Change in volume per atom and distance to the site's neighbours for a set of point defects in crystals that contain phosphorus

Calculations with SCAN, performed in VASP, provide the change in volume per atom and distance to the site's neighbours of the 13 point defects in crystals that contain phosphorus gathered in the following table.

```
crystal,crystal structure,defect,change in volume (%),mean distance to neighbours (Å)
Al5InP6,C222,"Te-doped, cell of 24 atoms",2.5,2.7071
Ga2InAs2P,P3m1,25% S,1.1,2.5715
Al2PN,P3m1,"Sn-doped, +1% biaxial strain in the (0001) plane, cell of 36 atoms",1.3,2.1416
LaRu2P2,I4/mmm,"Cu-doped, cell of 25 atoms",0.2,2.3814
LaFe4P12,Im-3,25% Ru,2.7,2.3417
MgGeP2,I-42d,"Sb-doped, cell of 32 atoms",1.8,2.6888
MoP,P6_3/mmc,25% S,0.3,2.4590
SrIrP,P2_13,25% As,2.3,2.3822
LaCo2P2,I4/mmm,25% Cl,2.5,2.4864
In5AsP4,R3m,"S-doped, cell of 40 atoms",0.9,2.6539
AlInAsP,P3m1,"Pb-doped, cell of 36 atoms",2.3,2.7511
In7As2P5,R3m,20% Sn,4.2,2.8216
CoP3,Im-3,8.33% Te,5.3,2.4406
```

Within this table, the distance to the site's neighbours and the change in volume per atom show no clear relation to each other. The largest change in volume per atom in the table belongs to CoP3 with 8.33% Te (5.3 %), and the smallest to Cu-doped LaRu2P2 (0.2 %).